For 19 crystals that contain scandium I computed the volume per atom and minimum optical phonon frequency with SevenNet-0 in SevenNet 0.13.0. The table gives the results. The mean atomic mass requires no calculation beyond the formula itself.

```
crystal,structure,volume per atom (Å³),mean atomic mass (u),min. optical phonon at Γ (cm⁻¹)
Sc3O,P6_322,17.499,37.7,-235.59
Sc2SnO5,Cmcm,13.783,36.1,97.98
Sc7GaN8,Pmm2,14.335,31.0,125.24
ScRuGe2,Heusler,15.807,72.8,-79.11
La2ScAlO6,P4/mmm,12.296,44.6,-104.20
Sc5InN6,C2/m,11.699,35.3,154.44
ScInO3,P2/m,12.259,41.6,-35.58
Sc2GaInO6,R3,11.779,37.0,153.67
YScAl2O6,P-3m1,11.329,28.4,120.05
Li2ScInO4,I-4m2,10.869,29.7,135.06
ScInSe2,R3m,26.288,79.4,41.05
Sr2ScBiO6,P4/mmm,14.729,52.5,-88.99
Sc2TaNbO8,P2,12.039,41.0,107.84
ScNbInC,P6_3mc,17.011,66.2,40.46
ScAl2N3,I-4m2,11.877,23.5,208.00
Sc2Sn2O7,C2/m,14.925,39.9,-94.22
Y6ScInN8,C2/m,14.239,50.3,87.57
LiScTe2,R3m,34.095,76.8,40.97
GdScO3,P3m1,12.983,50.0,125.89
```

The highest minimum optical phonon frequency I found is that of ScAl2N3 (208.00 cm⁻¹). The lowest minimum optical phonon frequency is that of Sc3O (-235.59 cm⁻¹). In general, where the volume per atom is larger, the minimum optical phonon frequency tends to be lower. One exception is ScInSe2: its volume per atom is larger than that of La2ScAlO6 (26.288 Å³ against 12.296 Å³), yet its minimum optical phonon frequency is higher (41.05 cm⁻¹ against -104.20 cm⁻¹). The mean minimum optical phonon frequency is 143.81 cm⁻¹ for the 4 crystals that contain nitrogen and 15.02 cm⁻¹ for the remaining ones.

A reminder on reading the table: I write imaginary phonon frequencies with a minus sign, and a structure with any of them is not stable in this form.